### Crystals that contain zirconium: effective electron mass, effective hole mass and band gap

Calculated values of effective electron mass, effective hole mass and band gap are given below for 7 crystals that contain zirconium. All were obtained with PW91 using VASP 6.6.1. The calculations were performed on structures previously relaxed at the PBEsol level.

```
crystal           electron mass (mₑ)  hole mass (mₑ)  band gap (eV)
Y2ZrHfO7 (Cm)                  0.502             1.8           4.52
ZrSiO4 (P2_1)                  1.269             1.7           2.46
Zr2HfSnO8 (I-4)                0.943             1.5           3.82
ZrSi3Ge2N8 (Pm)                0.530             1.3           2.50
Zr3HfO8 (R-3m)                 0.848             0.7           3.44
Zr2AuRhSn2 (R3m)               0.992             0.6           0.93
Zr2CoAuSn2 (R3m)               1.159             0.5           0.85
```

Of all entries, the band gap is largest for Y2ZrHfO7 (4.52 eV) and smallest for Zr2CoAuSn2 (0.85 eV). The effective hole mass is mostly larger where the band gap is larger. Against this trend, the effective hole mass of Zr3HfO8 (0.7 mₑ) is smaller than that of ZrSiO4 (1.7 mₑ), even though the band gap of Zr3HfO8 (3.44 eV) is larger than that of ZrSiO4 (2.46 eV). When the 3 crystals that contain hafnium are taken separately, their mean band gap is 3.93 eV, against 1.69 eV for all others.